**Comparing distance to the site's neighbours and change in volume per atom across carbon-doped crystals that contain nitrogen**

Here, 19 carbon-doped crystals that contain nitrogen are listed with their distance to the site's neighbours and change in volume per atom. Each value was computed with r2SCAN in VASP.

\begin{tabular}{lrrrr}
\hline
crystal & crystal structure & defect & mean distance to neighbours (Å) & change in volume (\%) \\
\hline
InN & rock salt & C-doped, cell of 32 atoms & 2.33 & 0.64 \\
BN & zinc blende & C-doped, cell of 54 atoms & 1.58 & 0.59 \\
YSc4N5 & R-3m & C-doped, cell of 30 atoms & 2.36 & 0.79 \\
Al5GaN6 & P31m & C-doped, cell of 36 atoms & 1.96 & 1.02 \\
InAlN2 & Cm & C-doped, cell of 36 atoms & 2.10 & 0.60 \\
ZrTiN & Pmn2\_1 & C-doped, cell of 24 atoms & 2.21 & 0.73 \\
GaB2N3 & Imm2 & C-doped, cell of 30 atoms & 1.63 & 0.83 \\
Mg3BN3 & P4/mmm & C-doped, cell of 56 atoms & 2.18 & 0.81 \\
Zr2HfTiN2 & Amm2 & C-doped, cell of 24 atoms & 2.24 & 0.73 \\
YIn3N4 & Pm-3m & C-doped, cell of 32 atoms & 2.38 & 0.62 \\
Al2AsN & P3m1 & C-doped, cell of 36 atoms & 2.02 & -0.23 \\
Al2PN & R-3m & C-doped, cell of 28 atoms & 2.11 & -0.15 \\
GaInN2 & R3m & C-doped, cell of 28 atoms & 2.08 & 0.66 \\
GaN & zinc blende & C-doped, cell of 32 atoms & 1.95 & 0.67 \\
Hf8N5 & P-4m2 & C-doped, cell of 26 atoms & 2.24 & 0.74 \\
Ta4N5 & I4/m & C-doped, cell of 36 atoms & 2.07 & 0.61 \\
Na2BrN & P-6m2 & C-doped, cell of 32 atoms & 1.21 & 1.27 \\
Zn3MoN4 & Pmn2\_1 & C-doped, cell of 32 atoms & 2.02 & 0.54 \\
AlGa3P2N2 & P3m1 & C-doped, cell of 32 atoms & 2.02 & -0.48 \\
\hline
\end{tabular}

I could not find a clear trend between the change in volume per atom and the distance to the site's neighbours in this table. The 3 crystals that contain boron have a mean distance to the site's neighbours of 1.80 Å. The other crystals have a mean distance to the site's neighbours of 2.08 Å. The table spans values of the distance to the site's neighbours from 1.21 Å to 2.38 Å. The top value is found for C-doped YIn3N4. The bottom value is found for C-doped Na2BrN. Compare C-doped BN and C-doped InAlN2. Their change in volume per atom is almost the same, 0.59 % and 0.60 %. Their distance to the site's neighbours is not, with 1.58 Å for C-doped BN and 2.10 Å for C-doped InAlN2.